This screening covered 14 films that contain oxygen. Their ionisation energy and electron affinity were computed with HSE06 in VASP 6.6.1 and are collected in the table. Before these calculations, all structures were relaxed with a different method, PBE.

| crystal | crystal structure | film | ionisation energy (eV) | electron affinity (eV) |
|---|---|---|---|---|
| Y2O3(0001) | R-3c | 5.1 Å | 4.277 | 1.2 |
| MgO(001) | rock salt | 12.7 Å | 6.383 | 1.4 |
| LaCuSeO(100) | P4/nmm | 8.1 Å | 4.295 | 1.9 |
| Mg3ZnO4(110) | P4/mmm | 6.4 Å | 5.930 | 2.1 |
| ZrHfO4(100) | I-4m2 | 4.0 Å | 8.435 | 2.3 |
| MgCd2O3(11-20) | P3m1 | 3.5 Å | 6.508 | 3.4 |
| SiO2(110) | rutile | 12.0 Å | 9.293 | 3.7 |
| SiGeO4(110) | C222_1 | 5.1 Å | 9.770 | 3.8 |
| NbCuO3(100) | C2/m | 7.6 Å | 6.543 | 3.8 |
| AlInCdO4(11-20) | R3m | 5.0 Å | 6.513 | 4.3 |
| CdO(110) | zinc blende | 14.6 Å | 6.546 | 5.2 |
| SiGeN2O(010) | Cm | 4.5 Å | 7.114 | 5.2 |
| GeO2(100) | rutile | 6.7 Å | 9.693 | 6.0 |
| WO3(100) | P4/ncc | 13.4 Å | 9.708 | 7.6 |

Of all the crystals in the table, WO3(100) has the largest electron affinity (7.6 eV) and Y2O3(0001) has the smallest electron affinity (1.2 eV). Sorting the table by electron affinity shows the ionisation energy mostly increasing along with it. The trend has exceptions. AlInCdO4(11-20) has a larger electron affinity than ZrHfO4(100) (4.3 eV against 2.3 eV), yet its ionisation energy, 6.513 eV, is lower than that of ZrHfO4(100), 8.435 eV.